Calculated maximum zone-centre phonon frequency without LO shift and mean nearest-neighbour distance for crystals that contain germanium

The table lists maximum zone-centre phonon frequency without LO shift and mean nearest-neighbour distance for 8 crystals that contain germanium, calculated with MS2 in VASP.

\begin{tabular}{lrrr}
\hline
crystal & structure & max. phonon at Γ, no LO shift (cm⁻¹) & mean nearest-neighbour distance (Å) \\
\hline
MgGeN2 & P3m1 & 816 & 1.89 \\
GeSnO4 & Cmmm & 801 & 1.94 \\
SiGe & R-3m & 505 & 2.39 \\
SiGe & zinc blende & 426 & 2.41 \\
TiGe & zinc blende & 283 & 2.52 \\
GeSn & zinc blende & 238 & 2.65 \\
GePb & zinc blende & 186 & 2.74 \\
Mg2Ge & antifluorite & 255 & 2.76 \\
\hline
\end{tabular}

Mg2Ge has the largest mean nearest-neighbour distance in the table, 2.76 Å, and MgGeN2 the smallest, 1.89 Å. Where the maximum zone-centre phonon frequency without LO shift is higher, the mean nearest-neighbour distance is usually smaller. The trend breaks for Mg2Ge and GeSn. Although the maximum zone-centre phonon frequency without LO shift of Mg2Ge is higher, at 255 cm⁻¹ against 238 cm⁻¹, its mean nearest-neighbour distance of 2.76 Å is larger than the 2.65 Å of GeSn.